The table below lists the volume per atom and density of 14 crystals that contain germanium. All values were calculated with PET-OMat-S in UPET 0.3.1.

```
crystal     structure  volume per atom (Å³)  density (g/cm³)
GeC7             Amm2                  7.28             4.47
GeC            P6_3mc                 12.20             5.76
V6SiGe           Pm-3                 13.27             6.36
Mn2CoIrGe2      P-6m2                 13.56            10.34
VCo2Ge2        I4/mmm                 13.76             7.58
CoPd5Ge3         Amm2                 14.87            10.03
Ta2Si3Ge           C2                 15.16             9.47
NiPtGe2        P2_1/c                 15.26            10.86
TiSiGe           C2/m                 15.37             5.35
ZrTiSi3Ge        C222                 15.99             5.12
Co2PtGe6         Immm                 16.22             8.51
CoGe3        P4_2/mnm                 17.28             6.65
CaGe2            Cmmm                 23.62             4.34
Si2Ge7Sn          R3m                 24.27             4.68
```

Within this set of crystals, volume per atom and density showed no clear connection. The relation used was that density is the mean atomic mass over the volume per atom. Taking mass in u and volume in Å³, multiplying by 1.6605 gave g/cm³. Si2Ge7Sn came out with the largest volume per atom, 24.27 Å³, and GeC7 with the smallest volume per atom, 7.28 Å³. Ta2Si3Ge and TiSiGe had almost the same volume per atom (15.16 Å³ and 15.37 Å³), but their density differed clearly, at 9.47 g/cm³ and 5.35 g/cm³.